Bulk modulus, longitudinal speed of sound and Poisson's ratio of crystals that contain sulfur

Calculated values only: bulk modulus, longitudinal speed of sound and Poisson's ratio of 13 crystals that contain sulfur, obtained with UPET 0.3.1 at the PET-OMat-S level.

```
crystal      structure  bulk modulus (GPa)  longitudinal speed of sound (km/s)  Poisson's ratio
ZnBiS             Pnma                  24                               2.420             0.33
Cd6Te2SeS3        P31m                  44                               3.514             0.35
Cd12TeSe2S9       P31m                  49                               3.837             0.35
Zn4Te2SeS           C2                  50                               4.044             0.29
MgHgS2          P4/mmm                  69                               4.304             0.30
Zn5Te2S3         I-4m2                  56                               4.405             0.29
MgZn2HgS4         P3m1                  59                               4.486             0.33
Mg6Se5S             Cm                  46                               4.691             0.35
MgCdC2S6           R-3                  46                               4.853             0.33
Ta4Se3SN4         I4mm                 176                               5.117             0.32
CaZnCr4S8        F-43m                  76                               5.431             0.38
CrAlCdS4          Imma                  80                               5.626             0.33
Ti4CS            I-4m2                 123                               6.589             0.33
```

At 6.589 km/s, the longitudinal speed of sound of Ti4CS is the highest in the set, while ZnBiS sits at the bottom with 2.420 km/s. Crystals with a higher longitudinal speed of sound mostly have a higher bulk modulus as well, though not in every case. MgCdC2S6 and MgHgS2 go against this: MgCdC2S6 has the higher longitudinal speed of sound (4.853 km/s against 4.304 km/s), yet its bulk modulus is lower, 46 GPa against 69 GPa. Here too the tendency breaks down. With 4.691 km/s, Mg6Se5S has a higher longitudinal speed of sound than Zn4Te2SeS (4.044 km/s). Its bulk modulus of 46 GPa is nonetheless lower than the 50 GPa found for Zn4Te2SeS.